A computational survey of band gap and effective electron mass in crystals that contain tellurium

The table below summarises the band gap and effective electron mass of 15 crystals that contain tellurium. All values were obtained from PBEsol calculations performed in GPAW. All structures had been optimised with PBE before the present calculations.

```
crystal        structure  band gap (eV)  electron mass (mₑ)
La3ScCo4Te4        P-43m           0.41               0.641
AlGaAg2Te4           I-4           0.49               0.061
ScSbTeS2            Imm2           0.54               0.638
CdHg5Te6              C2           0.55               0.366
MgZn2HgTe4         P-4m2           0.61               0.062
ScBiSb2Te4Se2         Pm           0.70               0.398
MnAl2Te4           I-42m           0.77               0.700
LaSc3Co4Te4        P-43m           0.79               0.641
TeSeO6            P2_1/c           0.83               0.660
MgZnCd2Te4           I-4           1.00               0.087
Mg4Zn4Te7Se           Pm           1.04               0.126
MgZn3Te4            P3m1           1.10               0.091
Mg3CdTe2Se2         Cmm2           1.41               0.152
Be2TeS             P-4m2           1.52               0.345
Na2TeO4             Fddd           2.24               0.511
```

No clear relationship between the effective electron mass and the band gap emerges from this table. Values of the effective electron mass range from 0.061 mₑ for AlGaAg2Te4 to 0.700 mₑ for MnAl2Te4.

Whether all of these crystals can actually be prepared is not addressed by calculations of this type, and several exist only in theory.